**Table of bulk modulus, density and mean nearest-neighbour distance for crystals of space group P-3m1**

For 6 crystals of space group P-3m1, the bulk modulus, density and mean nearest-neighbour distance were calculated with PBE, using CP2K, and are given in the following table. No calculation enters the mean atomic mass, which is given by the formula of each crystal.

| crystal | bulk modulus (GPa) | density (g/cm³) | mean nearest-neighbour distance (Å) | mean atomic mass (u) |
|---|---|---|---|---|
| AgAuPd6Sn4 | 117 | 10.8 | 2.785 | 118.18 |
| CaCd2As2 | 50 | 5.5 | 2.818 | 82.95 |
| Ge3Se2S | 60 | 5.2 | 2.781 | 67.98 |
| K2PtC2 | 39 | 4.0 | 2.129 | 59.46 |
| SrAl2Ga2 | 43 | 3.8 | 2.744 | 56.21 |
| LiSbS2 | 42 | 3.8 | 2.755 | 48.21 |

- A higher bulk modulus goes, as a rule, with a larger mean nearest-neighbour distance.
- The tendency does not hold for AgAuPd6Sn4 and CaCd2As2. With a bulk modulus of 117 GPa, AgAuPd6Sn4 exceeds CaCd2As2 (50 GPa), but the mean nearest-neighbour distance of AgAuPd6Sn4, 2.785 Å, is smaller than that of CaCd2As2, 2.818 Å.
- With respect to the mean nearest-neighbour distance, the extremes are CaCd2As2 at 2.818 Å and K2PtC2 at 2.129 Å.